Calculated Fermi velocity and density of states near the Fermi level of crystals with the Heusler structure

We consider 10 crystals with the Heusler structure. Their Fermi velocity and density of states near the Fermi level were calculated at the MS2 level with GPAW and are listed in the table. Relaxation of the crystal structures had been carried out earlier, with PBE. The column for the mean atomic mass is derived from the formula rather than from the calculations.

```
crystal	mean atomic mass (u)	mean Fermi velocity (×10⁵ m/s)	DOS within 0.2 eV of the Fermi level (states/eV per atom)
Ni2RuGe	72.77	2.288	1.0
MnNi2Ge	61.24	4.702	0.6
LiIn2Ru	84.41	6.212	0.5
LiGa2Au	85.84	10.606	0.3
AlNi2Ge	54.25	7.344	0.3
LiIn2Ir	107.20	8.792	0.4
LiIn2Rh	84.87	8.946	0.4
Ga2AgAu	111.07	11.603	0.4
LiIn2Pd	85.75	10.324	0.3
Ga2AuPd	110.71	9.536	0.3
```

In general, the Fermi velocity is higher where the mean atomic mass is higher, with some exceptions. An example that departs from the trend is Ni2RuGe. Its mean atomic mass of 72.77 u lies above the 54.25 u of AlNi2Ge, yet its Fermi velocity is lower: 2.288 ×10⁵ m/s against 7.344 ×10⁵ m/s. Averaged over the 3 crystals that contain germanium, the Fermi velocity is 4.778 ×10⁵ m/s. For the remaining crystals, the average is 9.431 ×10⁵ m/s. The Fermi velocity ranges from 2.288 ×10⁵ m/s for Ni2RuGe to 11.603 ×10⁵ m/s for Ga2AgAu.